# Calculated mean nearest-neighbour distance and maximum atomic spin moment for a set of crystals of space group Pmn2_1

The following table summarizes calculated mean nearest-neighbour distance and maximum atomic spin moment for 11 crystals of space group Pmn2_1. The calculations employed PBEsol as implemented in VASP.

```
crystal     mean nearest-neighbour distance (Å)  max. spin moment of an atom (μB)
FeHO2                                     1.353                             0.916
Li2MnAlO4                                 1.827                             3.480
MnNF                                      1.844                             2.917
VWO4                                      1.928                             1.344
FeCoB2                                    1.952                             1.096
LaYV2O6                                   2.050                             1.747
Nb2MnCrP2                                 2.383                             1.554
Fe4Co2SiGe                                2.393                             2.615
TaIr2MoSi2                                2.443                             0.435
FeCoNiCu                                  2.448                             2.498
Co2NiCuPt2                                2.539                             1.828
```

For the crystals listed, the mean nearest-neighbour distance shows no evident dependence on the maximum atomic spin moment. Of all entries, Li2MnAlO4 shows the largest maximum atomic spin moment, 3.480 μB, whereas the maximum atomic spin moment of TaIr2MoSi2, 0.435 μB, is the smallest. The mean maximum atomic spin moment is 2.650 μB for the 3 crystals that contain manganese and 1.560 μB for all others.